## Tabulated minimum direct gap and mean nearest-neighbour distance of crystals that contain tin

This table collects the minimum direct gap and mean nearest-neighbour distance of 7 crystals that contain tin. Each value was calculated in VASP with RPBE+D3.

```
crystal          minimum direct gap (eV)  mean nearest-neighbour distance (Å)
SnO2 (rutile)                      0.710                                 2.09
ZnCdSn2O6 (R3)                     1.302                                 2.08
SnO2 (P3_221)                      1.884                                 1.98
SnO2 (C222_1)                      2.076                                 1.96
GeSnC14 (P-4m2)                    1.889                                 1.67
SnO2 (P6_222)                      1.903                                 1.96
MgSnO2 (P4mm)                      1.873                                 2.08
```

A crystal with a larger minimum direct gap usually has a smaller mean nearest-neighbour distance, with some exceptions. The trend does not hold for SnO2 (C222_1) and GeSnC14. Although the minimum direct gap of SnO2 (C222_1) is larger, at 2.076 eV compared with 1.889 eV, its mean nearest-neighbour distance is larger: 1.96 Å against 1.67 Å. With 2.09 Å, the mean nearest-neighbour distance of SnO2 (rutile) is the largest in the table. That of GeSnC14, 1.67 Å, is the smallest.